Crystals of space group I-4m2: calculated band gap and effective electron mass

Using VASP, I obtained the band gap and effective electron mass of 9 crystals of space group I-4m2 at the r2SCAN level. These calculated values are listed in the table.

```
crystal     band gap (eV)  electron mass (mₑ)
ZrHfSiSnO8            4.2               0.691
La3Si2N3O4            1.4               0.503
Ga3B2N5               3.4               0.344
CaMgNF                1.3               0.294
HfSi2C3               0.6               0.290
Al4GaAs3N2            1.4               0.213
HfGeSn2O8             1.2               0.210
ScAlIn2N4             1.3               0.182
AlGa2As2N             0.4               0.076
```

I observe a general tendency for the effective electron mass to be larger in crystals whose band gap is larger, with some exceptions. An exception is ScAlIn2N4: its band gap of 1.3 eV is larger than that of HfSi2C3 (0.6 eV), but its effective electron mass is smaller, 0.182 mₑ compared with 0.290 mₑ. The calculated band gap is smallest for AlGa2As2N, with 0.4 eV, and largest for ZrHfSiSnO8, with 4.2 eV.